Results for crystals of space group P4/mmm: formation energy and mean nearest-neighbour distance

Calculations with PBE in VASP give the formation energy and mean nearest-neighbour distance of 13 crystals of space group P4/mmm, collected in the table.

```
crystal,formation energy (eV/atom),mean nearest-neighbour distance (Å)
Sr3Zr2NbO9,-3.120,2.23
RbHf2AlO6,-2.911,2.04
DyBi2ClO4,-1.990,2.42
LiScZn2O4,-1.777,2.08
Ba2CoNiO5,-1.691,2.09
WSO2,-1.411,2.03
SrGaNO2,-1.033,2.14
K5I2N,-0.497,3.25
TiAlNi6,-0.478,2.52
NaBi,-0.307,3.45
Li2MgAg,-0.171,2.90
TaNb2Ru9,-0.156,2.75
Nb3Co12Mo,-0.142,2.53
```

- In most cases, the mean nearest-neighbour distance is larger where the formation energy is higher.
- Compared with Sr3Zr2NbO9, WSO2 has a higher formation energy, -1.411 eV/atom against -3.120 eV/atom, and nevertheless a smaller mean nearest-neighbour distance, 2.03 Å against 2.23 Å.
- Among these crystals, the mean nearest-neighbour distance of NaBi is largest, at 3.45 Å. That of WSO2 is smallest, at 2.03 Å.